# Crystals of three elements: longitudinal speed of sound and elastic constant C33

The table lists longitudinal speed of sound and elastic constant C33 for 9 crystals of three elements, calculated with PET-OMat-S in UPET.

| crystal | structure | longitudinal speed of sound (km/s) | C33 (GPa) |
|---|---|---|---|
| Fe2Pd5Pt | P4/mmm | 4.55 | 205 |
| LiBeSb | P4/nmm | 3.83 | 55 |
| In3NiPd | P3m1 | 4.01 | 175 |
| B6Sb5As | P3m1 | 6.04 | 239 |
| TiCrC2 | P4/mmm | 8.74 | 476 |
| EuPd2Ge2 | P4/nmm | 3.75 | 127 |
| HfTa2N3 | P-6m2 | 5.78 | 559 |
| MgOsO3 | R-3 | 5.66 | 284 |
| ZnHgSe2 | P-4m2 | 3.36 | 64 |

LiBeSb has the lowest elastic constant C33 in the table, at 55 GPa. The highest elastic constant C33, 559 GPa, is found for HfTa2N3. A higher longitudinal speed of sound mostly goes with a higher elastic constant C33 in this set. An exception is LiBeSb: its longitudinal speed of sound is higher than that of EuPd2Ge2 (3.83 km/s against 3.75 km/s), but its elastic constant C33 is lower (55 GPa against 127 GPa).